**Results for crystals that contain beryllium: volume per atom, effective electron mass and band gap**

Listed below are the volume per atom, effective electron mass and band gap of 19 crystals that contain beryllium, as calculated with PBEsol using VASP 6.6.1. Band gaps from PBEsol tend to be smaller than measured band gaps.

```
crystal        structure  volume per atom (Å³)  electron mass (mₑ)  band gap (eV)
BeCdNCl             P3m1                  17.2                 0.2            0.5
BePbS2              P3m1                  21.9                 0.5            0.6
Mg2Be4P3N             Cm                  12.6                 0.5            0.6
BeSiCO              Amm2                   9.2                 0.3            0.6
Zn2BeHgTe4         I-42m                  27.9                 0.1            1.0
Mg2BeCd2HgSe6         Pm                  25.5                 0.1            1.0
Zn4Be2TeSe3S2         Cm                  20.3                 0.2            1.4
Be3CdTe2Se2           Pm                  22.2                 0.2            1.6
MgZn2BeTe4          P3m1                  27.7                 0.1            1.6
Zn3BeSe4             R3m                  21.1                 0.1            1.6
MgBeC4              Cmmm                  11.0                 0.4            1.8
Be4CdS5              R3m                  16.0                 0.6            1.8
Mg3BeSe4           P-43m                  23.6                 0.2            2.6
Zn3Be2SeS4           R3m                  17.8                 0.2            2.7
LaScBe2O5             Cc                  10.9                 1.3            4.2
KBe2BCl2O3           R32                  16.3                 0.5            5.7
Mg2BeB2O6           Pnn2                   8.4                 0.5            5.7
CsBe2BO3F2           R32                  13.5                 0.5            6.1
RbBe2BO3F2           R32                  12.6                 0.5            6.1
```

With 27.9 Å³, Zn2BeHgTe4 has the largest volume per atom of all crystals in the table, whereas the volume per atom of Mg2BeB2O6 is smallest, at 8.4 Å³. In general, a larger volume per atom is accompanied by a smaller effective electron mass. Counter to this tendency, the effective electron mass of Be4CdS5 (0.6 mₑ) is larger than that of BeSiCO (0.3 mₑ), even though the volume per atom of Be4CdS5 is larger (16.0 Å³ vs 9.2 Å³). BePbS2 and BeCdNCl constitute a further exception. The volume per atom of BePbS2 (21.9 Å³) is larger than that of BeCdNCl (17.2 Å³), but its effective electron mass (0.5 mₑ) is larger than that of BeCdNCl (0.2 mₑ). Among the crystals in the table, 4 contain tellurium. Their mean volume per atom is 24.5 Å³, while that of the others is 15.8 Å³. A similar volume per atom does not imply a similar effective electron mass, as the comparison of MgBeC4 (11.0 Å³, 0.4 mₑ) with LaScBe2O5 (10.9 Å³, 1.3 mₑ) shows.